This table holds formation energy and band gap for 7 crystals of space group P-42m. The values come from LDA calculations run in SIESTA.

```
crystal      formation energy (eV/atom)  band gap (eV)
Si14SnPb                          0.122            0.0
Li2AuAsTe4                       −0.154            0.0
Si14GeSn                          0.037            0.2
Ca4SiI2Br2                       −1.367            0.3
Ba3CaZr4O12                      −3.755            3.4
BaCa3Zr4O12                      −3.720            3.7
Zr3HfO8                          −3.961            4.0
```

A mean band gap of 3.7 eV holds for the 3 crystals that contain zirconium, compared with 0.1 eV for the others. There is a tendency for the band gap to be smaller in crystals whose formation energy is higher. An exception appears with Si14GeSn (formation energy 0.037 eV/atom, band gap 0.2 eV) and Li2AuAsTe4 (formation energy −0.154 eV/atom, band gap 0.0 eV): the crystal with the higher formation energy, Si14GeSn, has the larger band gap.

Calculated with LDA, band gaps are typically smaller than measured. Not all of the crystals listed here are necessarily possible to make, and calculations of this kind cannot tell. Some exist only on paper.